Below are 11 crystals of four elements with their density, bulk modulus and shear modulus. The values come from calculations with PET-OMat-S, run in UPET 0.3.1.

| crystal | structure | density (g/cm³) | bulk modulus (GPa) | shear modulus (GPa) |
|---|---|---|---|---|
| TaNbNiMo3 | Cmm2 | 10.906 | 214.38 | 68.1 |
| Zn2Ru4GeSn | P4/mmm | 10.322 | 178.09 | 72.3 |
| GdYPt2Sb2 | R3m | 9.964 | 97.35 | 46.7 |
| TiNbCoRu | P4mm | 8.499 | 186.04 | 72.7 |
| Zr3Co3SiGe2 | P-62m | 7.523 | 156.82 | 76.0 |
| Mn6ZnGeC2 | P4/mmm | 7.363 | 137.33 | 74.1 |
| Hg4TeSeS2 | Pmm2 | 7.354 | 42.03 | 11.4 |
| YZr2Al3Ni3 | Cm | 5.842 | 114.65 | 50.9 |
| La2SnPbS6 | P2_1/c | 5.130 | 51.93 | 18.4 |
| CsK3Ag2Bi2 | Pm | 4.615 | 13.70 | 5.6 |
| Mg3TeSeS | P3m1 | 3.088 | 42.36 | 14.7 |

At 10.906 g/cm³, the density of TaNbNiMo3 is the highest here. The density of Mg3TeSeS, 3.088 g/cm³, is the lowest. In general, the higher the bulk modulus, the higher the density. An exception is Zr3Co3SiGe2. It has a higher bulk modulus than GdYPt2Sb2 (156.82 GPa and 97.35 GPa), yet a lower density (7.523 g/cm³ and 9.964 g/cm³). Crystals that contain sulfur, 3 of them, have a mean density of 5.191 g/cm³. The remaining ones have a mean of 8.129 g/cm³. Hg4TeSeS2 and Mg3TeSeS nearly match in bulk modulus, at 42.03 GPa and 42.36 GPa. They differ clearly in density, at 7.354 g/cm³ and 3.088 g/cm³.